## Computed formation energy and volume per atom for crystals of four elements

Using VASP with PBE, the formation energy and volume per atom were computed for 10 crystals of four elements. The table below summarises the results. The mean atomic mass was determined from the chemical formula and not from the calculations.

```
crystal        structure  mean atomic mass (u)  formation energy (eV/atom)  volume per atom (Å³)
Ba3Mg2Hf3Sb10       Amm2                 123.0                      -0.379                28.321
Na2NbZnO4          P-6m2                  33.5                      -1.812                14.375
CoNiPtSi6           I4mm                  53.5                      -0.433                14.061
Sr2NbAsO6         P4/mmm                  43.9                      -2.414                13.613
SrCaRe2Bi4          P4mm                 167.0                       0.100                27.153
Na2LiSb3S6          P2/m                  50.9                      -0.589                21.208
Hf3WSi5Ge3            P2                  89.8                      -0.355                16.131
Mg3Zn4CdSe8           Pm                  67.4                      -0.886                25.613
AlGa2PN2              Cm                  37.6                      -0.450                14.181
Ga4In2As3N3         P3m1                  64.6                      -0.033                17.676
```

The volume per atom ranged from 13.613 Å³ for Sr2NbAsO6 to 28.321 Å³ for Ba3Mg2Hf3Sb10. Crystals with a larger volume per atom tended to have a higher mean atomic mass as well. Compared with CoNiPtSi6, Na2NbZnO4 had a larger volume per atom, 14.375 Å³ against 14.061 Å³, and yet a lower mean atomic mass, 33.5 u against 53.5 u, contrary to the tendency.